For 7 selenium-doped crystals that contain chlorine, substitution energy, maximum atomic spin moment and gap between filled and empty levels were computed at the PBEsol level with Quantum ESPRESSO, as listed below.

```
crystal    crystal structure                                                                defect  substitution energy (eV)  max. spin moment of an atom (μB)  gap between filled and empty levels (eV)
Cs2YAgCl6              Fm-3m                                            Se-doped, cell of 30 atoms                       2.9                             0.404                                       0.0
CsICl2                  R-3m                                            Se-doped, cell of 32 atoms                       1.5                             0.361                                       0.0
Na2HCl                  R-3m  Se-doped, −0.8% biaxial strain in the (0001) plane, cell of 28 atoms                       3.5                             0.533                                       0.0
K2NaCl3                P-3m1                                            Se-doped, cell of 24 atoms                       3.6                             0.685                                       0.0
Sr2H2BrCl               P4mm                                            Se-doped, cell of 24 atoms                       2.9                             0.403                                       0.0
TlCl                    Cmcm                                            Se-doped, cell of 24 atoms                       2.4                             0.317                                       0.0
AlH6ClO4                C2/c                                            Se-doped, cell of 48 atoms                       3.3                             0.347                                       0.4
```

Of all entries, Se-doped K2NaCl3 reaches the largest maximum atomic spin moment (0.685 μB), while Se-doped TlCl has the smallest (0.317 μB). The maximum atomic spin moment and the substitution energy tend to increase together across the table. Se-doped Cs2YAgCl6 and Se-doped AlH6ClO4 go against this: Se-doped Cs2YAgCl6 has the larger maximum atomic spin moment (0.404 μB against 0.347 μB), yet its substitution energy is lower, 2.9 eV against 3.3 eV.